For 9 crystals of space group R-3, the band gaps were calculated with PBEsol in SIESTA. The results are given below. Unlike the other columns, the mean atomic mass follows from the formula alone. With PBEsol, calculated band gaps usually fall below the measured ones.

| crystal | mean atomic mass (u) | band gap (eV) |
|---|---|---|
| Ba3Au2 | 161 | 0.000 |
| InMo6S8 | 63 | 0.000 |
| Ge | 73 | 0.000 |
| Pd3PtSe8 | 96 | 0.000 |
| MnNiC2O6 | 23 | 0.965 |
| SiGe3O8 | 31 | 1.470 |
| SnPbB2O6 | 44 | 3.171 |
| GePbB2O6 | 40 | 3.606 |
| SiPbB2O6 | 35 | 4.441 |

Ranked by mean atomic mass, the crystals largely fall in the reverse order in band gap, but the match is not exact. One exception is GePbB2O6 compared with MnNiC2O6. Its mean atomic mass of 40 u exceeds the 23 u of MnNiC2O6, while its band gap of 3.606 eV is larger than the 0.965 eV of MnNiC2O6. Replacing one element by the next heavier one in its group lowers the band gap at every step: SiPbB2O6 4.441 eV, GePbB2O6 3.606 eV, SnPbB2O6 3.171 eV.